# Calculated distance to the site's neighbours and maximum atomic spin moment across point defects in crystals that contain titanium

Calculations with PBEsol in the unnamed plane-wave code supply the distance to the site's neighbours and maximum atomic spin moment of the 16 point defects in crystals that contain titanium gathered in the following table.

```
crystal    crystal structure                                          defect  mean distance to neighbours (Å)  max. spin moment of an atom (μB)
Ti4Bi2O11               C2/m                       P-doped, cell of 34 atoms                           2.1955                             0.148
ThTi2O6                 C2/c                                          25% In                           2.1403                             0.183
ZrTiPb2O6               P4mm                      Sb-doped, cell of 40 atoms                           1.9299                             0.211
BaTiS4                  C2/c                      Nb-doped, cell of 48 atoms                           2.4639                             0.327
Sr3Ti2O7              I4/mmm                       P-doped, cell of 48 atoms                           2.3310                             0.396
HfTi3O8                   Cm                                         4.17% N                           1.9204                             0.492
TiO2                    Imma  12.5% N, +3% biaxial strain in the (100) plane                           2.0013                             0.513
BaTiO3                   R3m                       N-doped, cell of 35 atoms                           1.9985                             0.515
TiFe2Sn              Heusler                                        12.5% Co                           2.5844                             0.720
Ti2PdPt9              P4/mmm                      Co-doped, cell of 24 atoms                           2.7000                             1.318
TiPt3             Cu3Au type                      Fe-doped, cell of 32 atoms                           2.7005                             1.593
Ti3Au                  Pm-3n                      Mn-doped, cell of 32 atoms                           2.8901                             1.794
Ti2NbAl9                C2/m                      Mn-doped, cell of 36 atoms                           2.7739                             2.074
Ti2GaN              P6_3/mmc                      Fe-doped, cell of 32 atoms                           2.8458                             2.209
PbTiO3                  P4mm                      Fe-doped, cell of 40 atoms                           2.4468                             3.320
TiRu               CsCl type                                        6.25% Mn                           2.6567                             3.416
```

Broadly, the maximum atomic spin moment and the distance to the site's neighbours move in the same direction: the larger the one, the larger the other, with some exceptions. An exception appears with HfTi3O8 with 4.17% N and P-doped Ti4Bi2O11. Although HfTi3O8 with 4.17% N has the larger maximum atomic spin moment (0.492 μB against 0.148 μB), its distance to the site's neighbours of 1.9204 Å is smaller than the 2.1955 Å of P-doped Ti4Bi2O11. On average, the distance to the site's neighbours is 2.1205 Å for the 8 crystals that contain oxygen, against 2.7019 Å for the rest. Of the crystals listed, Mn-doped Ti3Au has the largest distance to the site's neighbours, 2.8901 Å, and HfTi3O8 with 4.17% N the smallest, 1.9204 Å.